**The maximum shift of a host atom, defect formation energy, maximum gap near the Fermi level and outward shift of the neighbours of point defects in crystals that contain oxygen**

Below are 10 point defects in crystals that contain oxygen with their maximum shift of a host atom, defect formation energy, maximum gap near the Fermi level and outward shift of the neighbours. Every value comes from a PBE calculation in GPAW.

| crystal | crystal structure | defect | max. shift of a host atom (Å) | defect formation energy (eV) | max. gap near the Fermi level (eV) | mean outward shift of neighbours (Å) |
|---|---|---|---|---|---|---|
| GeO2 | Pa-3 | O vacancy, cell of 23 atoms | 0.3 | 3.855 | 1.0 | 0.00 |
| SiSn3O8 | Cmmm | O vacancy (next to 3 Sn), cell of 23 atoms | 0.2 | 3.900 | 1.4 | −0.10 |
| HfTiO4 | P2_1/m | Ti vacancy, cell of 23 atoms | 1.1 | 12.006 | 2.0 | −0.05 |
| Zr2SiGeO8 | Cmm2 | O vacancy (site 4 of 4), cell of 23 atoms | 0.7 | 4.308 | 2.5 | −0.08 |
| ScTaO4 | Cmmm | Ta-on-Sc antisite, cell of 24 atoms | 0.1 | 3.366 | 2.7 | −0.11 |
| ZrHfTi2O8 | Pm | Hf-on-Ti antisite (site 1 of 2), cell of 24 atoms | 0.4 | −0.896 | 3.5 | 0.09 |
| Hf3GeO8 | P-43m | Hf vacancy, cell of 23 atoms | 0.2 | 16.386 | 4.0 | 0.14 |
| NaScO2 | R-3m | Na vacancy, cell of 27 atoms | 0.1 | 3.786 | 4.2 | 0.07 |
| ZrHfSi2O8 | I-4 | Hf-on-Si antisite (site 2 of 2), cell of 24 atoms | 0.3 | −1.095 | 4.4 | 0.27 |
| BPO4 | I-4 | B vacancy, cell of 29 atoms | 0.2 | 11.168 | 6.0 | 0.13 |

As a rule, though not without exceptions, a larger maximum gap near the Fermi level goes with a larger outward shift of the neighbours in this table. The tendency does not hold for the Ta-on-Sc antisite in ScTaO4 and the O vacancy in GeO2. The maximum gap near the Fermi level of the Ta-on-Sc antisite in ScTaO4 is larger (2.7 eV against 1.0 eV), but its outward shift of the neighbours is smaller (−0.11 Å against 0.00 Å). A mean outward shift of the neighbours of 0.11 Å holds for the 4 crystals that contain hafnium, against −0.01 Å for the rest.

All defects are taken as neutral. Their energies are given for atoms exchanged with the pure elements.